Crystals of space group P3m1, static permittivity and Young's modulus

For 15 crystals of space group P3m1, we calculated the static permittivity and Young's modulus with PBE, using VASP. The results are collected in the following table.

| crystal | static relative permittivity | Young's modulus (GPa) |
|---|---|---|
| ScAlGaN3 | 43.9 | 322 |
| YScN2 | 17.1 | 133 |
| SiSnC2 | 12.3 | 276 |
| AlGa2P3 | 12.1 | 124 |
| ScAlN2 | 11.9 | 172 |
| B3SbAsP | 10.7 | 257 |
| MgZnTe2 | 9.9 | 41 |
| Zn2CdS3 | 9.9 | 68 |
| MgSiN2 | 9.6 | 208 |
| Al2GaN3 | 9.2 | 284 |
| RbKGeF6 | 8.8 | 20 |
| Mg2ZnCdS4 | 8.3 | 55 |
| Mg4Te3Se | 8.0 | 34 |
| Mg6TeSe5 | 7.6 | 40 |
| LiCuCl2 | 6.2 | 27 |

In most cases, the crystal with the higher static permittivity also has the higher Young's modulus. This does not hold for AlGa2P3 and Al2GaN3. The static permittivity of AlGa2P3 is higher (12.1 against 9.2), but its Young's modulus of 124 GPa is lower than the 284 GPa of Al2GaN3. Of all crystals here, RbKGeF6 comes out with the lowest Young's modulus, 20 GPa. At the other end is ScAlGaN3, with 322 GPa.